The table below lists the distance to the site's neighbours and change in volume per atom of 8 point defects in crystals that contain tantalum. All values were calculated with PBEsol in VASP 6.6.1.

\begin{tabular}{lrrrr}
\hline
crystal & crystal structure & defect & mean distance to neighbours (Å) & change in volume (\%) \\
\hline
Ta2NbN3 & P-6 & Bi-doped, cell of 36 atoms & 2.274 & 1.7 \\
TaNbC & P3m1 & 16.7\% V & 2.076 & -1.8 \\
Hf4TaC5 & I4/m & 5\% Cl & 2.508 & 2.2 \\
TaSiSnC & Pmm2 & 25\% Al & 2.967 & 2.3 \\
TaNbSi2 & Pmm2 & 12.5\% As & 2.881 & 1.2 \\
Ti2TaSi3C6 & P3m1 & 16.7\% N & 1.973 & -1.3 \\
TaNb3P4 & C2 & Pb-doped, cell of 32 atoms & 2.697 & 2.4 \\
Ti3Ta5C4 & P3m1 & 16.7\% Zr & 2.300 & 1.9 \\
\hline
\end{tabular}

Of the crystals in the table, TaSiSnC with 25% Al has the largest distance to the site's neighbours, 2.967 Å, and Ti2TaSi3C6 with 16.7% N has the smallest, 1.973 Å. The table suggests a connection between change in volume per atom and distance to the site's neighbours. Crystals with a larger change in volume per atom usually show a larger distance to the site's neighbours as well. Not every crystal fits this picture. For Hf4TaC5 with 5% Cl the change in volume per atom is 2.2 %, which is larger than the 1.2 % of TaNbSi2 with 12.5% As, but for TaNbSi2 with 12.5% As the distance to the site's neighbours is 2.881 Å, and that of Hf4TaC5 with 5% Cl, 2.508 Å, is smaller.